### Survey of density, formation energy and volume per atom across crystals that contain selenium

We consider 13 crystals that contain selenium. Their density, formation energy and volume per atom were computed in VASP 6.6.1 at the rev-vdW-DF2 level and are listed below.

| crystal | structure | density (g/cm³) | formation energy (eV/atom) | volume per atom (Å³) |
|---|---|---|---|---|
| Co3Se2S | P4/nmm | 6.0 | -0.35 | 16.8 |
| TiMo3Se4S4 | Pmm2 | 5.6 | -0.89 | 19.3 |
| Pt3WSe7S | P3m1 | 9.0 | -0.33 | 20.9 |
| VMoTeSe3 | P3m1 | 6.6 | -0.58 | 21.4 |
| WPbSeS3 | P3m1 | 7.2 | -0.18 | 21.8 |
| CrCu2Se4 | P-42m | 5.3 | -0.25 | 22.4 |
| Zr2WMoSe8 | Pmm2 | 6.7 | -0.82 | 22.6 |
| ZrHf2Se3S3 | P3m1 | 6.1 | -1.54 | 23.5 |
| W2Mo2Te5Se3 | P3m1 | 8.4 | -0.31 | 23.5 |
| SnPbSe2 | Amm2 | 7.2 | -0.50 | 27.7 |
| Mg2Pb2Te2SeS | P4mm | 6.2 | -0.68 | 27.9 |
| Sb2AsTeSe | C2/m | 6.2 | -0.10 | 28.1 |
| In4Se3S | P-3m1 | 5.2 | -0.51 | 29.2 |

The volume per atom reaches its maximum for In4Se3S and its minimum for Co3Se2S. The two values are 29.2 Å³ and 16.8 Å³. The table gives no sign of a clear link between the volume per atom and the density. Density can be computed directly. Divide the mean atomic mass in u by the volume per atom in Å³. Then multiply by 1.6605 to obtain g/cm³.